Computed longitudinal speed of sound, Poisson's ratio and estimated Vickers hardness across crystals that contain aluminium

The table lists longitudinal speed of sound, Poisson's ratio and estimated Vickers hardness for 13 crystals that contain aluminium, all calculated with PET-OMat-S in UPET 0.3.1.

\begin{tabular}{lrrrr}
\hline
crystal & structure & longitudinal speed of sound (km/s) & Poisson's ratio & estimated Vickers hardness (GPa) \\
\hline
AlGa3InSb4As & Cm & 3.97 & 0.26 & 4.0 \\
AlGa3SbAs3 & P3m1 & 4.49 & 0.25 & 4.8 \\
Al3Sb2P & Imm2 & 5.25 & 0.26 & 5.0 \\
Al4Sb2AsP & P1 & 5.37 & 0.26 & 5.3 \\
Al5InAs5P & Cm & 5.54 & 0.26 & 5.7 \\
Al2Ga5InSb2P6 & Fmm2 & 5.26 & 0.25 & 5.7 \\
Al6As5P & Pm & 6.03 & 0.26 & 6.1 \\
Al2AsP & P-4m2 & 6.60 & 0.26 & 6.4 \\
Al2B3As5 & R3m & 6.20 & 0.24 & 8.6 \\
AlGaPN & Pmc2\_1 & 7.34 & 0.25 & 10.4 \\
Al3PN2 & I-4m2 & 9.09 & 0.27 & 11.2 \\
InAlN2 & P-4m2 & 6.95 & 0.28 & 12.1 \\
Al2Ga3InN6 & Cm & 7.46 & 0.25 & 14.9 \\
\hline
\end{tabular}

Most crystals with a higher longitudinal speed of sound have a higher estimated Vickers hardness too, but the trend is not strict. Al4Sb2AsP goes against this: its longitudinal speed of sound is higher than that of Al2Ga5InSb2P6 (5.37 km/s against 5.26 km/s), yet its estimated Vickers hardness of 5.3 GPa is lower than the 5.7 GPa of Al2Ga5InSb2P6.